Here are 8 tellurium vacancies in crystals that contain sulfur. The defect formation energy, gap between filled and empty levels and outward shift of the neighbours in each row come from PBEsol calculations run in GPAW.

```
crystal	crystal structure	defect	defect formation energy (eV)	gap between filled and empty levels (eV)	mean outward shift of neighbours (Å)
Ge2TeS	Cm	Te vacancy (site 2 of 2), cell of 31 atoms	1.68	0.0	-0.71
GeSnTeS	R3m	Te vacancy, cell of 27 atoms	1.95	0.0	-0.06
SnPbTeS	R3m	Te vacancy, cell of 27 atoms	1.94	0.0	-0.15
HfTeS	–	Te vacancy, sheet, cell of 35 atoms	2.26	0.0	0.34
Ge3TeSeS	P3m1	Te vacancy, cell of 23 atoms	1.92	0.3	-0.15
Ge3Te2S	Cm	Te vacancy (site 2 of 2), cell of 23 atoms	2.17	0.4	-0.31
Zn4TeSeS2	P3m1	Te vacancy (site 1 of 2), cell of 47 atoms	1.89	0.5	-0.39
Ga2TeS2	I4_1md	Te vacancy, cell of 29 atoms	2.05	1.7	0.23
```

The defect formation energy ranges from 1.68 eV for the Te vacancy in Ge2TeS up to 2.26 eV for the Te vacancy in HfTeS. Crystals with a larger outward shift of the neighbours mostly have a higher defect formation energy too. The Te vacancy in GeSnTeS and the Te vacancy in Ge3Te2S go against this. The Te vacancy in GeSnTeS has the larger outward shift of the neighbours, −0.06 Å to −0.31 Å, while its defect formation energy of 1.95 eV is lower than the 2.17 eV of the Te vacancy in Ge3Te2S.